The table below gives the work function and surface energy of 10 films that contain copper, all calculated with PBEsol in GPAW 26.7.0.

```json
[
  {"crystal": "Cu2SnBi(11-20)", "crystal structure": "P-6m2", "film": "6.4 Å", "work function (eV)": 4.445, "surface energy (J/m²)": 0.83},
  {"crystal": "Cu3AuSn4(10-10)", "crystal structure": "P-3m1", "film": "10.8 Å", "work function (eV)": 4.400, "surface energy (J/m²)": 0.89},
  {"crystal": "Al2CoCu(110)", "crystal structure": "P4/mmm", "film": "10.1 Å", "work function (eV)": 4.803, "surface energy (J/m²)": 1.76},
  {"crystal": "InCuAg2(11-20)", "crystal structure": "P3m1", "film": "8.9 Å", "work function (eV)": 4.252, "surface energy (J/m²)": 0.71},
  {"crystal": "NiCuAgSn(100)", "crystal structure": "Pmn2_1", "film": "4.3 Å", "work function (eV)": 4.456, "surface energy (J/m²)": 1.12},
  {"crystal": "CoNiCu(100)", "crystal structure": "Imm2", "film": "6.2 Å", "work function (eV)": 4.577, "surface energy (J/m²)": 2.49},
  {"crystal": "CoCu(10-10)", "crystal structure": "P-3m1", "film": "4.3 Å", "work function (eV)": 4.877, "surface energy (J/m²)": 2.17},
  {"crystal": "CuAg(001)", "crystal structure": "P4/nmm", "film": "7.2 Å", "work function (eV)": 4.402, "surface energy (J/m²)": 1.12},
  {"crystal": "AlCu(11-20)", "crystal structure": "R-3m", "film": "8.3 Å", "work function (eV)": 4.519, "surface energy (J/m²)": 1.36},
  {"crystal": "CuAsS(001)", "crystal structure": "Pnma", "film": "10.7 Å", "work function (eV)": 4.871, "surface energy (J/m²)": 1.06}
]
```

A larger work function generally goes with a higher surface energy in this table, with some exceptions. The tendency does not hold for CuAsS(001) and AlCu(11-20). With a work function of 4.871 eV, CuAsS(001) exceeds AlCu(11-20) (4.519 eV), while its surface energy of 1.06 J/m² is lower than the 1.36 J/m² of AlCu(11-20). Crystals that contain cobalt, 3 in number, show a mean work function of 4.752 eV, compared with 4.478 eV for the rest.